# Table of product of resistivity and mean free path, mean nearest-neighbour distance, formation energy and c-axis phonon-limited resistivity at 300 K for crystals of space group P6_3/mmc

Calculated values of the product of resistivity and mean free path, mean nearest-neighbour distance, formation energy and c-axis phonon-limited resistivity at 300 K follow for 7 crystals of space group P6_3/mmc. The method is r2SCAN, and the program is the unnamed code.

| crystal | resistivity × mean free path (×10⁻¹⁶ Ω m²) | mean nearest-neighbour distance (Å) | formation energy (eV/atom) | c-axis phonon-limited resistivity at 300 K (μΩ cm) |
|---|---|---|---|---|
| SrPtAs | 15.20 | 2.75 | -1.1606 | 524.41 |
| LaZnSi | 17.40 | 2.71 | -0.7267 | 82.02 |
| Ti2In | 11.64 | 2.77 | -0.1908 | 43.01 |
| Ti2Al | 13.12 | 2.67 | -0.3532 | 41.03 |
| OsB2 | 15.71 | 1.98 | -0.2195 | 28.74 |
| RuB2 | 15.72 | 1.96 | -0.2955 | 15.63 |
| ReB2 | 11.09 | 1.96 | -0.4592 | 2.98 |

Crystals with a higher c-axis phonon-limited resistivity at 300 K mostly have a larger mean nearest-neighbour distance as well. An exception: SrPtAs, with a higher c-axis phonon-limited resistivity at 300 K than Ti2In (524.41 μΩ cm against 43.01 μΩ cm), has a mean nearest-neighbour distance of 2.75 Å, which is smaller than the 2.77 Å of Ti2In. For the 3 crystals that contain boron, the c-axis phonon-limited resistivity at 300 K averages 15.78 μΩ cm, compared with 172.62 μΩ cm for all others.